Below are 11 crystals of space group Fm-3m with their density, elastic constant C12, elastic constant C44 and elastic constant C11. We computed them with PBE, using VASP 6.6.1.

```
crystal    density (g/cm³)  C12 (GPa)  C44 (GPa)  C11 (GPa)
Li3P                   1.6         34       64.3      67.33
Ca2FeH6                2.7         24       38.5     132.27
K2NiF6                 2.9         13       10.2      32.87
K2InAgCl6              3.0         19        5.3      42.50
Rb2NaYF6               3.6         19       16.8      63.42
Rb2TeBr6               3.8          7        5.3      13.83
Rb2SeBr6               3.8          7        5.9      14.62
Cs2RbGaF6              4.4         17        9.8      62.48
Cs2NaInF6              4.6         23       19.4      50.57
NaGa3                  4.8         36        5.2      35.45
BaSrNb2O6              6.1         96       70.8     324.12
```

BaSrNb2O6 has the highest density, at 6.1 g/cm³. Li3P has the lowest density, at 1.6 g/cm³. In this set, the density does not follow the elastic constant C12 in any clear way. PBE usually gives volumes slightly larger than measured, so densities come out slightly too low.